Results for crystals that contain palladium: density and volume per atom

The table below lists the density and volume per atom of 17 crystals that contain palladium. All values were calculated with SevenNet-0 in SevenNet 0.13.0.

| crystal | density (g/cm³) | volume per atom (Å³) |
|---|---|---|
| Na2PdH2 (I4/mmm) | 3.506 | 14.628 |
| PdSnS2 (Imma) | 5.323 | 22.557 |
| LiAgPdO2 (Imm2) | 6.591 | 12.758 |
| LiPd2Sn2 (P4/nmm) | 6.896 | 22.018 |
| PdTe2 (CdI2 type) | 7.806 | 25.641 |
| Ta2PdO6 (P4_2/mnm) | 8.402 | 12.392 |
| Pd2Si (Pnma) | 9.158 | 14.562 |
| PdPtSi2 (Pmc2_1) | 9.712 | 15.289 |
| Ni5Pd3 (Pm) | 9.944 | 12.790 |
| In2NiCuAgPd3 (Pm) | 10.095 | 16.017 |
| CoPd (R-3m) | 10.199 | 13.460 |
| NiPd (Pmmn) | 10.320 | 13.284 |
| NiCuPd4Sn2 (Pmmm) | 10.442 | 15.611 |
| PdRu (CsCl type) | 11.805 | 14.593 |
| HgPd5 (P3m1) | 12.312 | 16.469 |
| FeCoPdIr (Pmmm) | 13.098 | 13.103 |
| PdPt2 (I4/mmm) | 17.658 | 15.566 |

The density ranges from 3.506 g/cm³ for Na2PdH2 to 17.658 g/cm³ for PdPt2. The density does not follow the volume per atom in any evident way. Density is set by the mean atomic mass and the volume per atom alone. It is their quotient. In units of u and Å³, a factor of 1.6605 yields the density in g/cm³. Na2PdH2 and PdRu match closely in volume per atom, at 14.628 Å³ and 14.593 Å³ respectively. Their densities, 3.506 g/cm³ and 11.805 g/cm³, do not.